**Calculated Young's modulus, longitudinal speed of sound, Poisson's ratio and density for crystals that contain tantalum**

Below you will find 11 crystals that contain tantalum. Their Young's modulus, longitudinal speed of sound, Poisson's ratio and density were calculated with PBEsol, and the unnamed code was the program used.

| crystal | Young's modulus (GPa) | longitudinal speed of sound (km/s) | Poisson's ratio | density (g/cm³) |
|---|---|---|---|---|
| TiTaVC3 (Imm2) | 530.1 | 8.2 | 0.214 | 8.823 |
| Ta4Cr3RuN4 (I4mm) | 454.7 | 6.6 | 0.267 | 12.952 |
| TaCo2Ru (P4/mmm) | 364.4 | 6.0 | 0.285 | 13.249 |
| Ta3NbC2 (P3m1) | 345.0 | 5.8 | 0.281 | 13.363 |
| K2TaVO6 (Fm-3m) | 287.6 | 7.8 | 0.254 | 5.769 |
| TaPd3 (I4/mmm) | 263.7 | 5.2 | 0.317 | 13.908 |
| Ba2TaAsO6 (Fm-3m) | 195.5 | 5.8 | 0.286 | 7.406 |
| ScTaPb2O6 (P2_1/c) | 179.5 | 5.3 | 0.323 | 9.273 |
| Ta4Se3SN4 (I4mm) | 176.1 | 5.2 | 0.356 | 10.844 |
| LaTaO4 (P2_1) | 167.4 | 5.4 | 0.328 | 8.529 |
| TaCuO3 (R-3c) | 153.8 | 5.9 | 0.392 | 8.897 |

The highest Poisson's ratio belongs to TaCuO3, at 0.392. At the other end sits TiTaVC3, whose Poisson's ratio of 0.214 is the lowest in the table. As a general pattern, the Young's modulus tends to be lower where the Poisson's ratio is higher. Some crystals may not follow it. Exceptions do occur, such as TaCo2Ru compared with K2TaVO6. With 0.285 against 0.254, TaCo2Ru has the higher Poisson's ratio, but its Young's modulus (364.4 GPa) is higher than that of K2TaVO6 (287.6 GPa). Two crystals, TaCo2Ru and Ba2TaAsO6, have nearly equal Poisson's ratio (0.285, 0.286). Their Young's modulus, on the other hand, is clearly different: 364.4 GPa compared with 195.5 GPa.